Crystals that contain tantalum: densities of states near the Fermi level

For 14 crystals that contain tantalum, we calculated the densities of states near the Fermi level with PBEsol in FLEUR, and the results are gathered in the table below. All structures had first been relaxed with PBE+D3(BJ), and the calculations were then done on those structures. Unlike the other columns, the mean atomic mass needs no calculation of the crystal. The formula fixes it.

| crystal | DOS within 0.2 eV of the Fermi level (states/eV per atom) | mean atomic mass (u) |
|---|---|---|
| TaMoTe2Se2 (P-6m2) | 0.85 | 115 |
| TaReSe4 (P-6m2) | 0.77 | 114 |
| TaSbCl (P3m1) | 0.43 | 113 |
| TaWSe3S (P3m1) | 0.44 | 106 |
| TaWSe2S2 (P-6m2) | 0.45 | 98 |
| TaBiS4 (P-6m2) | 0.74 | 86 |
| TaPtS4 (P2/m) | 0.55 | 84 |
| TaIrS4 (P2/m) | 0.25 | 84 |
| TaSn2Se3S3 (P3m1) | 0.25 | 83 |
| TaS2 (rutile) | 0.49 | 82 |
| TaS2 (P6_3/mmc) | 0.75 | 82 |
| TaS2 (fluorite) | 1.33 | 82 |
| TaSnSeS3 (P3m1) | 0.34 | 79 |
| TaPF (P3m1) | 0.65 | 77 |

If we compare the density of states near the Fermi level with the mean atomic mass, no consistent pattern appears for these crystals.